Table of electron affinity, ionisation energy and minimum direct gap for films that contain strontium

We calculated the electron affinity, ionisation energy and minimum direct gap of 11 films that contain strontium with PBEsol in SIESTA, and the table summarizes the results. The crystal structures had been relaxed with PBE before these calculations.

```
crystal,crystal structure,film,electron affinity (eV),ionisation energy (eV),minimum direct gap (eV)
Sr2TiSnO6(100),I4/m,11.3 Å,3.4,5.98,2.6
Sr2ZnWO6(010),P2_1/c,11.4 Å,3.4,5.42,2.0
SrCaTi2O6(100),I-42m,5.5 Å,2.2,5.35,3.2
Sr2ZrTiO6(100),I4/m,5.7 Å,1.6,5.06,3.5
SrHfO3(100),I4/mcm,5.8 Å,1.2,5.03,4.0
SrSnO3(100),Pnma,5.8 Å,3.2,4.88,1.8
SrCd2Sb2(11-20),P-3m1,7.2 Å,3.5,3.91,0.5
SrH2(111),fluorite,16.9 Å,2.7,3.72,2.7
SrLaI4(001),C2/c,6.2 Å,2.5,2.98,0.5
Sr4Bi2O(100),I4/mmm,10.1 Å,1.8,2.24,0.4
SrCa2MgPb2(100),Pmn2_1,5.1 Å,1.4,1.71,0.3
```

The ionisation energy and the minimum direct gap tend to go together in this table: a higher ionisation energy usually comes with a larger minimum direct gap. Compare Sr2TiSnO6(100) with SrHfO3(100). Although Sr2TiSnO6(100) has the higher ionisation energy (5.98 eV versus 5.03 eV), its minimum direct gap of 2.6 eV is smaller than the 4.0 eV of SrHfO3(100). The minimum direct gap ranges from 0.3 eV for SrCa2MgPb2(100) to 4.0 eV for SrHfO3(100).